For 13 point defects in crystals that contain cobalt I calculated the distance to the site's neighbours and change in volume per atom with MACE-MPA-0, using MACE. The results are in the table.

```
crystal      crystal structure                      defect  mean distance to neighbours (Å)  change in volume (%)
Al2CoRu                   R-3m                      25% Sn                           2.6390                 6.725
CoSi2                 fluorite                      25% Pd                           2.4866                 4.870
NaCoO2                P6_3/mmc                    12.5% Pb                           2.4820                 3.867
YCo2               cubic Laves                    12.5% Sr                           3.0914                 1.750
Al3CoNiRu                 P3m1                    16.7% Pd                           2.5821                 0.296
Co3W                  P6_3/mmc  Mo-doped, cell of 24 atoms                           2.5507                -0.002
Al6CoCu2Ir3               Amm2                    16.7% Ru                           2.7405                -0.169
Ti4Al7Co                  Pmmm                    7.14% Zn                           2.8014                -0.304
Co3Cu3Pt2                P-4m2                    12.5% Ir                           2.6117                -0.404
AlCoCu            half-Heusler  Mn-doped, cell of 24 atoms                           2.3598                -0.407
Ti3Co3SiGe2              P-62m                      25% As                           2.5405                -0.459
CoCu4                     C2/m                    8.33% Ni                           2.5427                -0.724
AlCo                     P2_13                    12.5% Si                           2.5975                -1.473
```

Al2CoRu with 25% Sn had the largest change in volume per atom in the table (6.725 %), and AlCo with 12.5% Si had the smallest change in volume per atom (-1.473 %). Across these crystals, knowing the distance to the site's neighbours told little about the change in volume per atom. Al2CoRu with 25% Sn and Co3Cu3Pt2 with 12.5% Ir had nearly the same distance to the site's neighbours (2.6390 Å and 2.6117 Å) but clearly different change in volume per atom: 6.725 % against -0.404 %.